Computed density of states near the Fermi level, formation energy and mean nearest-neighbour distance for crystals that contain rhenium

The table lists the density of states near the Fermi level, formation energy and mean nearest-neighbour distance of 19 crystals that contain rhenium, calculated with PBE+D3(BJ) in GPAW.

| crystal | structure | DOS within 0.2 eV of the Fermi level (states/eV per atom) | formation energy (eV/atom) | mean nearest-neighbour distance (Å) |
|---|---|---|---|---|
| Re2SeS3 | Cm | 0.3 | -0.423 | 2.4061 |
| HfReSe2S2 | P-6m2 | 0.4 | -0.701 | 2.5314 |
| ReWS4 | Cm | 0.4 | -0.686 | 2.3898 |
| ReMoTe4 | Cm | 0.4 | -0.064 | 2.6848 |
| ReMo2Se3S3 | Cm | 0.5 | -0.653 | 2.4351 |
| ReWTe2Se2 | P-6m2 | 0.5 | -0.076 | 2.6153 |
| ReSnSe2S2 | P3m1 | 0.5 | -0.161 | 2.5584 |
| ReMoS4 | Pm | 0.5 | -0.724 | 2.3846 |
| ReMo2S6 | Cm | 0.5 | -0.815 | 2.3876 |
| ReSnSe4 | P-6m2 | 0.5 | -0.060 | 2.6316 |
| ReMoSe4 | P-6m2 | 0.5 | -0.387 | 2.5245 |
| ReSnSe3S | P3m1 | 0.6 | -0.096 | 2.5881 |
| ZrReSe4 | P-6m2 | 0.6 | -0.633 | 2.6005 |
| ReSeS | P6_3mc | 0.7 | -0.267 | 2.4354 |
| ReTeSe | P-3m1 | 0.7 | 0.062 | 2.5795 |
| Re2Te2SeS | P3m1 | 0.8 | -0.026 | 2.5392 |
| ReTeS | P6_3mc | 0.8 | -0.116 | 2.4963 |
| PtReSeS3 | P3m1 | 0.9 | -0.122 | 2.4292 |
| ZrReTeS3 | P3m1 | 0.9 | -0.694 | 2.5284 |

The largest mean nearest-neighbour distance belongs to ReMoTe4 and the smallest mean nearest-neighbour distance to ReMoS4. Crystals with a higher formation energy tend to have a larger mean nearest-neighbour distance as well. ReTeS and ZrReSe4 do not follow this: ReTeS has the higher formation energy (-0.116 eV/atom against -0.633 eV/atom), but its mean nearest-neighbour distance is smaller (2.4963 Å against 2.6005 Å). A further exception: PtReSeS3 has the higher formation energy (-0.122 eV/atom against -0.701 eV/atom for HfReSe2S2), yet its mean nearest-neighbour distance is smaller (2.4292 Å against 2.5314 Å).